## Films with (0001) faces: work function and density of states near the Fermi level

The table below gives the work function and density of states near the Fermi level of 8 films with (0001) faces, calculated with PBEsol in SIESTA. The calculations used crystal structures that had previously been relaxed with PBE.

```
crystal	crystal structure	film	work function (eV)	DOS within 0.2 eV of the Fermi level (states/eV per atom)
In3Ni2(0001)	P-3m1	10.7 Å	4.092	0.506
Cd2Pb3(0001)	–	15 Å, Cd at the surface	3.926	0.653
Pb(0001)	–	15 Å, Pb at the surface	3.626	0.686
Co(0001)	hcp	14.1 Å	4.910	0.902
Fe2Ni2Ru(0001)	–	8 Å, Ru at the surface	3.680	1.107
FeCo2(0001)	CdI2 type	6.2 Å	4.812	1.125
Rh3W(0001)	P6_3/mmc	6.6 Å	5.174	1.447
Ti(0001)	hcp	9.3 Å	3.918	1.729
```

I see no clear relation between the density of states near the Fermi level and the work function in this table. The largest work function belongs to Rh3W(0001) (5.174 eV), and the smallest work function to Pb(0001) (3.626 eV). The density of states near the Fermi level is 1.107 states/eV per atom for Fe2Ni2Ru(0001) and 1.125 states/eV per atom for FeCo2(0001), practically the same. The work function, by contrast, is 3.680 eV and 4.812 eV respectively.